Formation energy, band gap and lattice parameter c of crystals of space group C2/m

The formation energy, band gap and lattice parameter c given here for 8 crystals of space group C2/m are results of OFR2 calculations run in VASP.

| crystal | formation energy (eV/atom) | band gap (eV) | c (Å) |
|---|---|---|---|
| Cr2Al2C3 | 0.097 | 0.0 | 5.27 |
| Cr2Mo2C3 | −0.070 | 0.0 | 5.06 |
| WAs2 | −0.091 | 0.0 | 7.68 |
| Ba2TaBiO6 | −2.655 | 2.4 | 6.09 |
| Y2C3N6 | −0.915 | 2.4 | 5.22 |
| HfZn3AlGa2 | −0.179 | 0.0 | 5.65 |
| BaW2Se6 | −0.693 | 0.5 | 7.54 |
| BaW2O6 | −2.426 | 1.3 | 5.99 |

The formation energy ranges from −2.655 eV/atom for Ba2TaBiO6 to 0.097 eV/atom for Cr2Al2C3. Most crystals with a larger band gap show a lower formation energy.

An exception appears when Y2C3N6 is compared with BaW2O6. With a band gap of 2.4 eV against 1.3 eV, Y2C3N6 has the larger band gap, while its formation energy (−0.915 eV/atom) is higher than that of BaW2O6 (−2.426 eV/atom). The mean formation energy is −1.925 eV/atom for the 3 crystals that contain barium and −0.232 eV/atom for the others.